### Computed values of minimum direct gap and volume per atom for crystals that contain aluminium

Calculations with HSE06 in VASP yield the minimum direct gap and volume per atom of 17 crystals that contain aluminium, which the table collects.

```
crystal     structure  minimum direct gap (eV)  volume per atom (Å³)
AlCd2AuTe4      I-42m                      1.3                  32.6
Li2AlGaTe4         Pc                      2.7                  29.9
Al2CuAgTe4         P1                      0.8                  29.3
Al4InSb4P         I-4                      2.1                  28.2
AlCd2AgSe4      I-42m                      1.9                  26.8
Al2InAs3        I-4m2                      1.9                  24.6
Na2AlBSe4         I-4                      3.7                  23.0
ZnAl4As4S         R3m                      2.3                  22.3
Al2InP3         I-4m2                      2.5                  22.1
AlGaAg2S4         I-4                      2.7                  21.5
Al4GaAsP4          Cm                      2.6                  20.9
CaAlAsO        P6_3mc                      3.2                  18.7
LaLuAl2O6       P-3m1                      5.4                  12.4
AlBiO3             Cm                      3.9                  11.9
Al2CuAgO4       P-6m2                      3.5                  10.5
AlGaO3            R3c                      6.0                   9.0
AlB2N3          P-4m2                      4.7                   7.2
```

In most cases, where the minimum direct gap is larger, the volume per atom is smaller. Compare Li2AlGaTe4 and Al2InAs3: the first has the larger minimum direct gap, 2.7 eV against 1.9 eV, but its volume per atom is larger, 29.9 Å³ against 24.6 Å³.